Crystals of space group P2_1 that contain oxygen compared by mean nearest-neighbour distance and density

We calculate the mean nearest-neighbour distance and density of 20 crystals of space group P2_1 that contain oxygen with MACE-MPA-0 in MACE and collect the values in the table below. Unlike the other columns, the mean atomic mass follows directly from the formula.

| crystal | mean nearest-neighbour distance (Å) | mean atomic mass (u) | density (g/cm³) |
|---|---|---|---|
| Hf2TeSO2 | 2.28 | 91.4 | 9.05 |
| TiNbNO3 | 1.98 | 33.8 | 5.26 |
| LuTaO4 | 2.04 | 70.0 | 9.82 |
| CsSbH2O4 | 1.53 | 40.1 | 3.56 |
| HfSiN2O | 1.75 | 50.1 | 5.33 |
| SiO2 | 1.62 | 20.0 | 2.11 |
| LuNbO4 | 2.04 | 55.3 | 7.65 |
| ScNbO4 | 2.04 | 33.6 | 4.93 |
| Ba2SiGeO6 | 1.88 | 47.1 | 4.52 |
| ZrHfTeSO2 | 2.30 | 76.9 | 7.61 |
| ZrHfTi2O8 | 1.96 | 41.1 | 5.87 |
| HfWO4 | 2.09 | 71.1 | 10.02 |
| CsPH2O4 | 1.48 | 28.7 | 3.05 |
| YNbO4 | 2.04 | 41.0 | 5.43 |
| ZrNbNO3 | 2.04 | 41.0 | 5.76 |
| SiPbO4 | 1.78 | 49.9 | 5.17 |
| AlPO4 | 1.57 | 20.3 | 2.06 |
| CsAsH2O4 | 1.50 | 34.2 | 3.33 |
| Mg2AlInP2O10 | 1.68 | 25.8 | 3.12 |
| GeSnO4 | 1.83 | 42.6 | 3.88 |

The mean nearest-neighbour distance ranges from 1.48 Å for CsPH2O4 to 2.30 Å for ZrHfTeSO2. The table shows a tendency for the mean nearest-neighbour distance to increase with the density. ZrHfTi2O8 breaks the pattern relative to ScNbO4. Its density is higher (5.87 g/cm³ against 4.93 g/cm³), and still its mean nearest-neighbour distance is smaller (1.96 Å against 2.04 Å). The mean nearest-neighbour distance increases steadily along CsPH2O4 1.48 Å, CsAsH2O4 1.50 Å, CsSbH2O4 1.53 Å, where only one element moves down its group.